Listed below are 11 point defects in crystals that contain oxygen with their maximum atomic spin moment and maximum gap near the Fermi level. All values were computed with RPBE using SIESTA. The geometries were taken from a prior relaxation with PBE.

<table>
<tr><th>crystal</th><th>crystal structure</th><th>defect</th><th>max. spin moment of an atom (μB)</th><th>max. gap near the Fermi level (eV)</th></tr>
<tr><td>LaFe2BiO6</td><td>R3</td><td>Cd-doped, cell of 30 atoms</td><td>3.773</td><td>0.265</td></tr>
<tr><td>AlGa2InO6</td><td>R3</td><td>Pb-doped, cell of 40 atoms</td><td>0.223</td><td>1.213</td></tr>
<tr><td>Na6CuAuO4</td><td>Cmmm</td><td>Cu vacancy, cell of 47 atoms</td><td>0.332</td><td>1.585</td></tr>
<tr><td>KAs4ClO6</td><td>P6/mmm</td><td>Ge-doped, cell of 36 atoms</td><td>0.435</td><td>1.669</td></tr>
<tr><td>HfTi2GeO8</td><td>P2/m</td><td>O vacancy (next to 1 Hf and 2 Ti), cell of 23 atoms</td><td>0.386</td><td>1.763</td></tr>
<tr><td>Ba2ZrSnO6</td><td>Fm-3m</td><td>V-doped, cell of 40 atoms</td><td>1.017</td><td>1.892</td></tr>
<tr><td>MgZnO2</td><td>P-4m2</td><td>Mg vacancy, cell of 63 atoms</td><td>0.352</td><td>1.960</td></tr>
<tr><td>YTaO4</td><td>P2_1</td><td>Y interstitial, cell of 25 atoms</td><td>0.360</td><td>1.992</td></tr>
<tr><td>Ba2LaTaO6</td><td>R-3</td><td>8.33% N</td><td>0.801</td><td>2.082</td></tr>
<tr><td>ZrO2</td><td>Ccce</td><td>6.25% N, −3.6% biaxial strain in the (110) plane</td><td>0.612</td><td>2.434</td></tr>
<tr><td>BaBe3O4</td><td>P-62c</td><td>Be vacancy (3-fold site), cell of 63 atoms</td><td>0.504</td><td>4.339</td></tr>
</table>

The maximum gap near the Fermi level is largest for the Be vacancy in BaBe3O4 and smallest for Cd-doped LaFe2BiO6, at 4.339 eV and 0.265 eV respectively. No clear relation between maximum gap near the Fermi level and maximum atomic spin moment appears in this table. For the 3 members that contain barium, the mean maximum gap near the Fermi level is 2.771 eV. For all other members it is 1.610 eV.